This table collects calculated effective hole mass and minimum direct gap for 6 crystals of three elements, obtained with PBE+rVV10L as implemented in VASP 6.6.1. All calculations use structures relaxed beforehand with rev-vdW-DF2. Unlike the other columns, the mean atomic mass follows from the formula alone and was not calculated.

```
crystal	structure	mean atomic mass (u)	hole mass (mₑ)	minimum direct gap (eV)
SnPbI4	P2/m	138.92	0.803	1.9
SnPbBr4	P2/m	107.59	0.940	2.1
SnPbCl4	P2/m	77.95	1.206	2.5
Ge2TeS	R3m	76.23	0.213	0.6
ZrHf2S6	P-3m1	71.17	0.734	1.5
ZrSn2S6	P-3m1	57.89	0.880	1.5
```

Among these crystals, the largest minimum direct gap belongs to SnPbCl4, at 2.5 eV, and the smallest to Ge2TeS, at 0.6 eV. There is a tendency for the effective hole mass to be larger where the minimum direct gap is larger. For SnPbI4 and ZrSn2S6, the tendency is reversed. Although SnPbI4 has the larger minimum direct gap (1.9 eV against 1.5 eV), its effective hole mass of 0.803 mₑ is smaller than that of ZrSn2S6, 0.880 mₑ. Split by whether they contain lead, the crystals give mean values of minimum direct gap of 2.2 eV for the 3 that do and 1.2 eV for those that do not. For SnPbCl4 2.5 eV, SnPbBr4 2.1 eV, SnPbI4 1.9 eV, which differ only in one element taken down a group, the minimum direct gap drops at each step.